# Computed formation energy and birefringence, crystals that contain vanadium

The unnamed code was used with r2SCAN+D3(BJ)-ATM to calculate the formation energy and birefringence of the 6 crystals that contain vanadium tabulated below.

```
crystal         formation energy (eV/atom)  birefringence, extraordinary less ordinary index
LuYV2O8 (I-4)                      -3.2754                                            -0.103
YScV2O8 (I-4)                      -3.2091                                            -0.126
YV2AlO8 (I-4)                      -2.8850                                            -0.142
YV2InO8 (I-4)                      -2.7694                                            -0.113
YV2GaO8 (I-4)                      -2.6778                                            -0.183
VCu3S4 (P-43m)                     -0.7545                                             0.000
```

The birefringence of a crystal here gives little indication of its formation energy. For YV2AlO8 -0.142, YV2GaO8 -0.183, YV2InO8 -0.113, the birefringence changes irregularly as the changing element moves down its group. The values of birefringence span from -0.183 (YV2GaO8) up to 0.000 (VCu3S4).